# Computed values of elastic constant C11 and mean nearest-neighbour distance for crystals that contain calcium

The table below lists the elastic constant C11 and mean nearest-neighbour distance of 17 crystals that contain calcium, all of which were calculated with SevenNet-l3i5 in SevenNet.

| crystal | C11 (GPa) | mean nearest-neighbour distance (Å) |
|---|---|---|
| Ca2ZrTiO6 (P4/mmm) | 278.3 | 2.1454 |
| CaYAsS (P4/mmm) | 108.4 | 2.8866 |
| CaTaNO2 (P4/mmm) | 422.8 | 2.1736 |
| CaHf2SnO6 (P4/mmm) | 337.2 | 2.2209 |
| CaAl2 (cubic Laves) | 92.5 | 2.9989 |
| CsCaF3 (cubic perovskite) | 90.2 | 2.4802 |
| CaSnBi2O6 (R-3) | 145.9 | 2.1821 |
| CaZrTi2O6 (Fm-3m) | 348.3 | 2.1013 |
| Ca3AsN (Pm-3m) | 111.8 | 2.5814 |
| CaZn2Ga2 (P4/nmm) | 74.2 | 2.6652 |
| CaMg2HgSe4 (R3m) | 78.7 | 2.8338 |
| Ca3MnO4 (P4/mmm) | 201.5 | 2.3179 |
| Ca6MgTl (R-3m) | 30.3 | 3.4917 |
| Ca6GeSnO2 (P4/mmm) | 106.3 | 2.5943 |
| CaSc2ZrO6 (R3) | 266.6 | 2.0997 |
| CaSc2HfO6 (R3) | 270.5 | 2.0878 |
| CaZnCdO3 (P3m1) | 121.6 | 2.1143 |

- The two ends of the range of elastic constant C11 are CaTaNO2, with the highest elastic constant C11 of 422.8 GPa, and Ca6MgTl, with the lowest elastic constant C11 of 30.3 GPa.
- There is a tendency in the table for a larger mean nearest-neighbour distance to go together with a lower elastic constant C11, even if not every crystal fits it.
- One exception can be seen when comparing CaTaNO2 with CaSc2ZrO6. Although CaTaNO2 has the larger mean nearest-neighbour distance (2.1736 Å against 2.0997 Å), its elastic constant C11 of 422.8 GPa is higher than that of CaSc2ZrO6, which is 266.6 GPa.
- This is not the only exception, as the values for CaHf2SnO6 and CaZnCdO3 show too: at 2.2209 Å, the mean nearest-neighbour distance of CaHf2SnO6 is larger than the 2.1143 Å of CaZnCdO3, but the elastic constant C11 of CaHf2SnO6, 337.2 GPa, is higher than the 121.6 GPa of CaZnCdO3.
- CaZrTi2O6 and CaZnCdO3 have nearly the same mean nearest-neighbour distance (2.1013 Å and 2.1143 Å), but their elastic constant C11 differs clearly, being 348.3 GPa for CaZrTi2O6 and 121.6 GPa for CaZnCdO3.